## Table of density and volume per atom for crystals of space group P4/mmm

For 10 crystals of space group P4/mmm, the table gives the density and volume per atom as calculated with PBE. The calculations were run in VASP. The mean atomic mass in the table is not a result of the calculations. It follows directly from the chemical formula.

| crystal | mean atomic mass (u) | density (g/cm³) | volume per atom (Å³) |
|---|---|---|---|
| K4PbS3 | 57 | 2.7 | 35.88 |
| KBe4I | 34 | 2.9 | 19.41 |
| Ti2Hg | 99 | 8.5 | 19.24 |
| Ti5Si | 45 | 3.9 | 19.12 |
| ZrIn2F6 | 48 | 4.3 | 18.76 |
| WSiGe4 | 84 | 7.4 | 18.68 |
| InRu2 | 106 | 10.1 | 17.42 |
| TiIrSi4 | 59 | 6.2 | 15.75 |
| K3Ta2H9 | 35 | 4.1 | 14.17 |
| TiBeH2 | 15 | 3.3 | 7.30 |

The density mostly follows the mean atomic mass, so that a higher mean atomic mass tends to come with a higher density. One exception is K4PbS3 compared with K3Ta2H9: its mean atomic mass is higher, 57 u against 35 u, but its density of 2.7 g/cm³ is lower than the 4.1 g/cm³ of K3Ta2H9. Density depends on the mean atomic mass and the volume per atom, and for K4PbS3 the second of these decides the outcome. Each atom occupies 35.88 Å³, compared with 14.17 Å³ in K3Ta2H9, which makes K4PbS3 the less dense crystal despite its heavier atoms. Looking at the density column, InRu2 comes out on top with 10.1 g/cm³ and K4PbS3 at the bottom with 2.7 g/cm³. Among the crystals, 3 contain potassium. Their mean density is 3.2 g/cm³, compared with 6.2 g/cm³ for the remaining ones.